**Calculated bulk modulus, density and shear modulus for crystals that contain boron**

Below are bulk modulus, density and shear modulus for 10 crystals that contain boron. Every value is a calculated result. The calculations used PBEsol and were run in GPAW.

```
crystal     structure  bulk modulus (GPa)  density (g/cm³)  shear modulus (GPa)
BN        zinc blende                 388              3.5                389.5
OsB2         P6_3/mmc                 342             13.1                197.1
Ta2WB6           R-3m                 318             12.6                185.8
AlBO3            R-3c                 218              3.6                141.7
LaYB4C4          P4/m                 179              5.0                122.4
GePbB2O6          R-3                 133              6.0                 57.7
B3SbAs2         I-4m2                 127              5.6                110.2
B3BiSbAs         P3m1                 105              7.1                 85.4
BPO4              I-4                  57              2.7                 59.1
BBiO4             I-4                  29              5.7                 12.0
```

The bulk modulus and the shear modulus mostly rise together. Where the bulk modulus is higher, the shear modulus is usually higher too. Compare GePbB2O6 with B3BiSbAs. The bulk modulus is 133 GPa for GePbB2O6 and 105 GPa for B3BiSbAs, so it is higher for GePbB2O6. The shear modulus is 57.7 GPa for GePbB2O6 and 85.4 GPa for B3BiSbAs, which is lower for GePbB2O6. The bulk modulus ranges from 29 GPa for BBiO4 to 388 GPa for BN.